**Computed electron affinity, band gap and ionisation energy, films that contain magnesium**

I ran PBEsol calculations in SIESTA for 10 films that contain magnesium and collected their electron affinity, band gap and ionisation energy in the table below. I did not relax the structures with the method used for these numbers. They were relaxed with r2SCAN first.

```
crystal           crystal structure    film  electron affinity (eV)  band gap (eV)  ionisation energy (eV)
Mg5ZnO6(100)                   C2/m   6.3 Å                   1.644            3.3                    4.95
MgH2(001)                    rutile   4.5 Å                   1.911            2.9                    4.83
MgScGaO4(11-20)                 R3m   4.9 Å                   2.284            3.1                    5.40
BaMgC2O6(11-20)                R-3m  10.1 Å                   2.340            3.8                    6.17
MgZnO2(001)                I4_1/amd   4.3 Å                   2.932            1.5                    4.45
MgZn4SeS4(11-20)                R3m   7.7 Å                   3.152            2.7                    5.89
MgPbSeS(11-20)                P-6m2   3.9 Å                   3.383            2.0                    5.38
MgZn4O5(110)                 I4/mmm   6.4 Å                   3.408            1.3                    4.73
Mg4ZnO5(100)                   C2/m  12.9 Å                   3.798            0.2                    4.04
KMgNiIO6(11-20)                P312  10.4 Å                   5.049            0.3                    5.39
```

Of all entries, BaMgC2O6(11-20) comes out with the largest band gap (3.8 eV). The smallest band gap is that of Mg4ZnO5(100), at 0.2 eV. Sorting by electron affinity roughly reverses the order by band gap, since larger electron affinities tend to come with smaller band gaps. I note BaMgC2O6(11-20) against MgH2(001) as an exception: the electron affinity is 2.340 eV vs. 1.911 eV, so the electron affinity of BaMgC2O6(11-20) is larger, while its band gap, 3.8 eV, is larger than the 2.9 eV I get for MgH2(001).